Calculated values of minimum direct gaps are given for 10 crystals that contain zinc. The calculations used HSE06@PBE in GPAW. The geometries used were relaxed with r2SCAN in advance. The mean atomic mass is fixed by the formula and does not depend on the calculations.

```
crystal	minimum direct gap (eV)	mean atomic mass (u)
ZnCd4Te5 (Imm2)	1.430	115.30
ZnCd3Te4 (Pm)	1.454	114.13
CaZn2As2 (P-3m1)	1.173	64.14
Zn2CdS3 (Cmc2_1)	2.842	56.56
Zn4SeS3 (P3m1)	2.708	54.58
Mg3Zn3SeS5 (P3m1)	2.900	42.36
ZnO (P6_3mc)	2.507	40.69
ZnCdGe4O10 (Amm2)	3.639	39.27
MgZn4O5 (P6_3mc)	2.885	36.58
Ca5ZnO6 (P-6m2)	3.991	30.15
```

Where the minimum direct gap is larger, the mean atomic mass is mostly lower. For Zn2CdS3 and ZnO the order is different: Zn2CdS3 has the larger minimum direct gap (2.842 eV versus 2.507 eV), while its mean atomic mass (56.56 u) is higher than that of ZnO (40.69 u). The mean minimum direct gap is 3.256 eV over the 4 crystals that contain oxygen and 2.085 eV over the remainder. The minimum direct gap of Ca5ZnO6 is the largest in the table, at 3.991 eV, and that of CaZn2As2 the smallest, at 1.173 eV.